Calculated ionisation energy and electron affinity of sheets that contain tin

The table below lists the ionisation energy and electron affinity of 9 sheets that contain tin, calculated with HSE06@PBE in GPAW 26.7.0. The calculations were performed on crystal structures that had first been relaxed with PBE+D3(BJ).

```json
[
  {"crystal": "SnO2", "form": "3 layers", "ionisation energy (eV)": 9.58, "electron affinity (eV)": 5.973},
  {"crystal": "HfSn3Se8", "form": "2 layers", "ionisation energy (eV)": 6.42, "electron affinity (eV)": 5.609},
  {"crystal": "GeSnSe2S2", "form": "single layer", "ionisation energy (eV)": 6.35, "electron affinity (eV)": 5.373},
  {"crystal": "SnSe2", "form": "5 layers", "ionisation energy (eV)": 6.24, "electron affinity (eV)": 5.135},
  {"crystal": "Sn3Se4S2", "form": "2 layers", "ionisation energy (eV)": 6.39, "electron affinity (eV)": 5.091},
  {"crystal": "Sn2SeS3", "form": "2 layers", "ionisation energy (eV)": 6.72, "electron affinity (eV)": 5.042},
  {"crystal": "HfSnSe4", "form": "2 layers", "ionisation energy (eV)": 6.19, "electron affinity (eV)": 4.963},
  {"crystal": "SnO", "form": "2 layers", "ionisation energy (eV)": 5.78, "electron affinity (eV)": 2.950},
  {"crystal": "BaSnF4", "form": "2 layers", "ionisation energy (eV)": 6.31, "electron affinity (eV)": 1.936}
]
```

Among these crystals, the ionisation energy is highest for SnO2 (9.58 eV) and lowest for SnO (5.78 eV). In most cases, a larger electron affinity is accompanied by a higher ionisation energy. GeSnSe2S2 departs from this tendency: its electron affinity is larger than that of Sn2SeS3 (5.373 eV against 5.042 eV), yet its ionisation energy is lower (6.35 eV against 6.72 eV).